# Density and mean nearest-neighbour distance computed for crystals of space group R-3m that contain molybdenum

Below you will find 13 crystals of space group R-3m that contain molybdenum, each with its density and mean nearest-neighbour distance as calculated in Quantum ESPRESSO with PBEsol.

```
crystal     density (g/cm³)  mean nearest-neighbour distance (Å)
V2MoB6                 6.06                               1.9226
TaMo2B6                9.20                               1.9438
VMoC2                  7.50                               2.0968
Mo2As2O                6.08                               2.1078
Mo2N                   9.73                               2.1254
TiMoC2                 7.01                               2.1456
Zr2TiMo2N5             7.82                               2.1697
Zr3Mo2N5               8.13                               2.2101
NbMo4                  9.83                               2.6633
W2Mo3                 13.75                               2.6875
NbMo3                 10.04                               2.7345
Nb2W3Mo3              13.40                               2.7415
TaMo                  14.11                               2.7430
```

The density is highest for TaMo (14.11 g/cm³) and lowest for V2MoB6 (6.06 g/cm³). On the whole, the mean nearest-neighbour distance goes up with the density: where the density is higher, the mean nearest-neighbour distance is mostly larger too. Compare TaMo2B6 with TiMoC2: the density is 9.20 g/cm³ for TaMo2B6 and 7.01 g/cm³ for TiMoC2, so TaMo2B6 has the higher density. Even so, its mean nearest-neighbour distance of 1.9438 Å is smaller than the 2.1456 Å of TiMoC2. Mo2N and NbMo4 have nearly the same density (9.73 g/cm³ and 9.83 g/cm³), but their mean nearest-neighbour distance differs clearly: 2.1254 Å against 2.6633 Å.